**Table of band gaps for crystals that contain silicon**

Below you find the band gaps for 7 crystals that contain silicon. The numbers are calculated values. We used revPBE in GPAW 26.7.0. Before these calculations, the structures had been relaxed with r2SCAN. The mean atomic mass is listed for comparison. It is worked out from the formula alone.

| crystal | structure | band gap (eV) | mean atomic mass (u) |
|---|---|---|---|
| Si3Ge2PbC2 | Cmm2 | 0.0 | 58 |
| Pt2SiGe | Pmc2_1 | 0.0 | 123 |
| Ti2SiGe3 | C222_1 | 0.0 | 57 |
| Sr2AlGaSi2H2 | Pm | 0.5 | 41 |
| BaSiF6 | P2/m | 2.2 | 35 |
| ZrSiO4 | P2_1 | 2.3 | 31 |
| SnSiO4 | Fmmm | 2.4 | 35 |

The mean atomic mass and the band gap mostly move in opposite directions here. Where the mean atomic mass is higher, the band gap is usually smaller. SnSiO4 and ZrSiO4 break the pattern. SnSiO4 has the higher mean atomic mass, at 35 u against 31 u. Its band gap, 2.4 eV, is larger than the 2.3 eV of ZrSiO4. The mean band gap is 0.0 eV for the 3 crystals that contain germanium. It is 1.9 eV for all the others.